We calculate the volume per atom and Poisson's ratio of 15 crystals that contain arsenic with PBEsol, using CP2K 2026.2, and collect the values in the table below.

| crystal | structure | volume per atom (Å³) | Poisson's ratio |
|---|---|---|---|
| Sr2CaAsBr3 | P4/mmm | 32.592 | 0.2406 |
| LiZnAs | half-Heusler | 17.246 | 0.2076 |
| PtAs | NiAs type | 17.915 | 0.4135 |
| AlGa4As5 | I-4 | 23.308 | 0.2427 |
| K4CdAsP | R3m | 36.944 | 0.2876 |
| In2AsN | P-4m2 | 21.599 | 0.3597 |
| Rh2As | antifluorite | 15.402 | 0.3345 |
| VNiAs | half-Heusler | 14.395 | 0.3746 |
| BiSb6As | R3m | 30.942 | 0.2618 |
| YPtAs | half-Heusler | 21.370 | 0.3430 |
| AlIn2As2P | Imm2 | 25.806 | 0.2834 |
| CaAuAs | half-Heusler | 22.988 | 0.3606 |
| NbAs | I4_1md | 17.534 | 0.2802 |
| IrAs3 | Im-3 | 19.543 | 0.2391 |
| K4Ag2BiAs | Amm2 | 32.406 | 0.2877 |

PtAs has the highest Poisson's ratio in the table, 0.4135, and LiZnAs has the lowest, 0.2076. In this table, the volume per atom does not follow the Poisson's ratio in any clear way. The Poisson's ratio hardly separates Sr2CaAsBr3 (0.2406) from AlGa4As5 (0.2427), yet their volume per atom does: 32.592 Å³ against 23.308 Å³.